### Calculated density and mean nearest-neighbour distance for crystals of space group R-3m

The table below lists density and mean nearest-neighbour distance for 6 crystals of space group R-3m, all calculated with MS2 in GPAW.

| crystal | density (g/cm³) | mean nearest-neighbour distance (Å) |
|---|---|---|
| SnPbSe2 | 7.28 | 3.006 |
| LiGaO2 | 5.02 | 2.049 |
| NaLaSe2 | 4.71 | 3.026 |
| RbLaSe2 | 4.66 | 3.146 |
| KLaSe2 | 4.34 | 3.105 |
| In2BrCl | 4.26 | 3.202 |

Sorting by density mostly sorts by mean nearest-neighbour distance in reverse: crystals with a higher density generally show a smaller mean nearest-neighbour distance. Compare SnPbSe2 with LiGaO2: SnPbSe2 has the higher density, 7.28 g/cm³ against 5.02 g/cm³, and still its mean nearest-neighbour distance is larger, 3.006 Å against 2.049 Å.